This data set lists the distance to the site's neighbours and change in volume per atom of 16 point defects in crystals that contain germanium, all calculated with SevenNet-l3i5 in SevenNet.

```
crystal    crystal structure                                                                defect  mean distance to neighbours (Å)  change in volume (%)
ZnGeO3                  Pnma                                             P-doped, cell of 40 atoms                             2.25                   3.7
Si3Ge4C                 P3m1                                                              8.33% Mn                             2.45                  −0.2
Ge2N2O                Cmc2_1                                            Cl-doped, cell of 30 atoms                             2.35                   3.9
Cu2HgGeS4             Pmn2_1                                            Cd-doped, cell of 32 atoms                             2.58                  −0.2
Ge5SnN8                 R-3m                                             O-doped, cell of 28 atoms                             2.13                   2.3
SiGe2                   P3m1  As-doped, +4.5% biaxial strain in the (0001) plane, cell of 24 atoms                             2.57                   0.3
LaIr3Ge2              P6/mmm                                            Zr-doped, cell of 36 atoms                             3.42                  −0.9
Ge5Sn                  I-4m2                                            In-doped, cell of 30 atoms                             2.65                  −0.1
Ge2PbC3                 P3m1                                             P-doped, cell of 24 atoms                             1.83                  −2.9
HfGeSn2O8               Imm2                                                                25% Bi                             2.21                   3.1
SiGe5N8                F-43m                                             C-doped, cell of 28 atoms                             1.95                   0.5
SiGe11                  P3m1                                            Tl-doped, cell of 48 atoms                             2.67                   1.5
LaCrGe3             P6_3/mmc                                                               16.7% W                             2.63                   0.8
GeSn3O8                 Immm                                            Cl-doped, cell of 24 atoms                             2.41                   7.7
Ge3Sn                 Pmn2_1                                            As-doped, cell of 32 atoms                             2.57                  −0.8
SiGe2Pb                P-4m2                                             B-doped, cell of 32 atoms                             2.10                  −2.5
```

The change in volume per atom ranges from −2.9 % for P-doped Ge2PbC3 to 7.7 % for Cl-doped GeSn3O8. Comparing the change in volume per atom with the distance to the site's neighbours across the table, no clear pattern appears.